Listed below are 18 crystals that contain vanadium with their Young's modulus and mean nearest-neighbour distance, as obtained from SevenNet-0 calculations in SevenNet. Unlike the other quantities, the mean atomic mass requires no calculation beyond the formula.

<table>
<tr><th>crystal</th><th>mean atomic mass (u)</th><th>Young's modulus (GPa)</th><th>mean nearest-neighbour distance (Å)</th></tr>
<tr><td>Lu2VAsS8 (I-4m2)</td><td>61.02</td><td>30</td><td>2.28</td></tr>
<tr><td>Cs2CaV4O12 (P4/mmm)</td><td>36.93</td><td>41</td><td>1.92</td></tr>
<tr><td>Zr2V2WMo (C2/m)</td><td>94.02</td><td>56</td><td>2.79</td></tr>
<tr><td>TiVO4 (Cmcm)</td><td>27.13</td><td>77</td><td>1.83</td></tr>
<tr><td>VMoH (Cm)</td><td>49.30</td><td>85</td><td>1.84</td></tr>
<tr><td>HfVSi4 (Amm2)</td><td>56.96</td><td>89</td><td>2.54</td></tr>
<tr><td>Nb2V2WMo (C2/m)</td><td>94.58</td><td>92</td><td>2.68</td></tr>
<tr><td>YVRu2 (P4/mmm)</td><td>85.50</td><td>92</td><td>2.69</td></tr>
<tr><td>Na2VFeO4 (C2/m)</td><td>27.10</td><td>95</td><td>2.15</td></tr>
<tr><td>VAsO4 (Cmcm)</td><td>31.64</td><td>95</td><td>1.76</td></tr>
<tr><td>V3Ni (Pm-3n)</td><td>52.88</td><td>116</td><td>2.41</td></tr>
<tr><td>VSiGe (I4mm)</td><td>50.55</td><td>167</td><td>2.61</td></tr>
<tr><td>TiV3O8 (P2/m)</td><td>27.39</td><td>179</td><td>1.93</td></tr>
<tr><td>ZrTiVN3 (P-3m1)</td><td>38.68</td><td>214</td><td>2.15</td></tr>
<tr><td>Hf2TiVO8 (P2/m)</td><td>48.65</td><td>227</td><td>1.99</td></tr>
<tr><td>VW2N3 (P-6m2)</td><td>76.77</td><td>251</td><td>2.15</td></tr>
<tr><td>TaNb3V2C6 (C2/m)</td><td>52.80</td><td>271</td><td>2.15</td></tr>
<tr><td>VW7N8 (P3m1)</td><td>90.62</td><td>332</td><td>2.13</td></tr>
</table>

The Young's modulus is highest for VW7N8 (332 GPa) and lowest for Lu2VAsS8 (30 GPa). Between mean nearest-neighbour distance and Young's modulus there is no evident correlation here.